### Density of states near the Fermi level, distance to the site's neighbours and change in volume per atom of point defects in crystals that contain tin

The table below lists the density of states near the Fermi level, distance to the site's neighbours and change in volume per atom of 10 point defects in crystals that contain tin, which we calculate with r2SCAN+D3(BJ) in VASP.

```json
[
  {"crystal": "Pt2SnSe6", "crystal structure": "P-3m1", "defect": "25% In", "DOS within 0.4 eV of the Fermi level (states/eV per atom)": 0.25, "mean distance to neighbours (Å)": 2.72, "change in volume (%)": 1.20},
  {"crystal": "SnO", "crystal structure": "P4/nmm", "defect": "6.25% In", "DOS within 0.4 eV of the Fermi level (states/eV per atom)": 0.08, "mean distance to neighbours (Å)": 2.32, "change in volume (%)": -1.78},
  {"crystal": "TiSn2S6", "crystal structure": "P-31m", "defect": "25% Sb", "DOS within 0.4 eV of the Fermi level (states/eV per atom)": 0.18, "mean distance to neighbours (Å)": 2.56, "change in volume (%)": 0.04},
  {"crystal": "SnTeS", "crystal structure": "P3m1", "defect": "Bi-doped, cell of 24 atoms", "DOS within 0.4 eV of the Fermi level (states/eV per atom)": 0.39, "mean distance to neighbours (Å)": 2.93, "change in volume (%)": 1.34},
  {"crystal": "Si3Ge3Sn4", "crystal structure": "Imm2", "defect": "25% As", "DOS within 0.4 eV of the Fermi level (states/eV per atom)": 0.20, "mean distance to neighbours (Å)": 2.49, "change in volume (%)": -3.12},
  {"crystal": "TaSnSeS3", "crystal structure": "Pm", "defect": "Ga-doped, cell of 24 atoms", "DOS within 0.4 eV of the Fermi level (states/eV per atom)": 0.29, "mean distance to neighbours (Å)": 2.56, "change in volume (%)": -1.79},
  {"crystal": "TaSnSe2S2", "crystal structure": "Pm", "defect": "P-doped, cell of 24 atoms", "DOS within 0.4 eV of the Fermi level (states/eV per atom)": 0.29, "mean distance to neighbours (Å)": 2.54, "change in volume (%)": -0.84},
  {"crystal": "NbSnS4", "crystal structure": "P-3m1", "defect": "Ga-doped, cell of 24 atoms", "DOS within 0.4 eV of the Fermi level (states/eV per atom)": 0.44, "mean distance to neighbours (Å)": 2.45, "change in volume (%)": -3.59},
  {"crystal": "TiSnSe4", "crystal structure": "P2/m", "defect": "P-doped, cell of 24 atoms", "DOS within 0.4 eV of the Fermi level (states/eV per atom)": 0.22, "mean distance to neighbours (Å)": 2.51, "change in volume (%)": -1.19},
  {"crystal": "TiSnSe3S", "crystal structure": "Pm", "defect": "16.7% As", "DOS within 0.4 eV of the Fermi level (states/eV per atom)": 0.27, "mean distance to neighbours (Å)": 2.64, "change in volume (%)": 6.47}
]
```

At the top of the range for distance to the site's neighbours stands Bi-doped SnTeS with 2.93 Å. At the bottom stands SnO with 6.25% In with 2.32 Å. In most cases, a larger change in volume per atom goes together with a larger distance to the site's neighbours. One departure is seen for SnO with 6.25% In, whose change in volume per atom of -1.78 % is larger than the -3.12 % of Si3Ge3Sn4 with 25% As, while its distance to the site's neighbours of 2.32 Å is smaller than the 2.49 Å of Si3Ge3Sn4 with 25% As.